## Table of degree of spin polarisation near the Fermi level and maximum atomic spin moment for crystals that contain oxygen

For 12 crystals that contain oxygen, the degree of spin polarisation near the Fermi level and maximum atomic spin moment were calculated with PBE+U, using GPAW, and the results are collected in the table. Before these calculations, the crystal structures had been relaxed with PBEsol.

| crystal | structure | degree of spin polarisation (%) | max. spin moment of an atom (μB) |
|---|---|---|---|
| Fe2RuBiO6 | R3 | 95.38 | 4.2 |
| FeO | rock salt | 98.36 | 3.7 |
| KLaHfFeO6 | F-43m | 100.00 | 3.7 |
| LaTi2FeO6 | I-42m | 11.05 | 3.6 |
| FeO | P4_2/mmc | 48.30 | 3.6 |
| CaFePb2O4 | Pmmm | 40.86 | 3.6 |
| LaFeAsO | P4/nmm | 30.01 | 3.2 |
| CoO | rock salt | 99.73 | 2.7 |
| Y2Co2S3O3 | P-4m2 | 54.73 | 2.1 |
| VO2 | P4_2/mnm | 100.00 | 1.2 |
| CuWPb2O6 | Fm-3m | 100.00 | 0.7 |
| AlRuBi2O6 | R-3 | 78.96 | 0.6 |

FeO (rock salt) and VO2 sit almost level in degree of spin polarisation near the Fermi level (98.36 % and 100.00 %), while their maximum atomic spin moment values, 3.7 μB and 1.2 μB, are well apart. For this set of crystals, knowing the degree of spin polarisation near the Fermi level says little about the maximum atomic spin moment.